**The net spin moment per atom and mean nearest-neighbour distance of sheets that contain selenium**

For each of 13 sheets that contain selenium, the table gives the net spin moment per atom and mean nearest-neighbour distance, computed with PBE+D3(BJ) using the VASP code.

```
crystal,form,net moment per atom (μB),mean nearest-neighbour distance (Å)
MnFeTeSe,3 layers,0.93,2.4325
Fe2TeSe,single layer,0.92,2.4335
VInSe4,single layer,0.07,2.4958
VMo2Se2S4,2 layers,0.05,2.3950
TiVTe2Se2,single layer,0.23,2.5741
ZrVTe2Se2,single layer,0.23,2.6255
Mn4TeSe3,2 layers,0.71,2.3911
VAgP2Se6,2 layers,0.20,2.3020
MnBi2Te2Se2,2 layers,0.71,2.8564
Cr2SeS2,"parallel, S over Cr",0.89,2.2469
ZrVSe2S2,single layer,0.18,2.4620
VPtSe3S,2 layers,0.16,2.4197
Fe4Te3Se,2 layers,0.98,2.4731
```

For net spin moment per atom, Fe4Te3Se sits at the upper end of the table with 0.98 μB and VMo2Se2S4 at the lower end with 0.05 μB. Knowing the net spin moment per atom of a crystal in this table tells one little about its mean nearest-neighbour distance. Among the 7 crystals that contain vanadium, the mean net spin moment per atom comes to 0.16 μB, whereas the other crystals average 0.86 μB.